Table of formation energy and lattice parameter a for crystals of space group Pc that contain tellurium

For this report I calculated the formation energy and lattice parameter a of 6 crystals of space group Pc that contain tellurium with PET-OMat-S, using UPET 0.3.1, and the results are collected in the table.

```
crystal,formation energy (eV/atom),a (Å)
AlGaCu2Te4,-0.315,7.427
AlGaAg2Te4,-0.330,7.622
Zn2CdHgTe2Se2,-0.459,7.587
Zn3Cd3Te2Se2S2,-0.591,6.003
Na2AlGaTe4,-0.646,7.464
Li2AlGaTe4,-0.683,7.508
```

Of all the crystals in the table, AlGaAg2Te4 has the largest lattice parameter a (7.622 Å) and Zn3Cd3Te2Se2S2 the smallest (6.003 Å). As far as this table shows, the lattice parameter a does not follow the formation energy in any obvious way.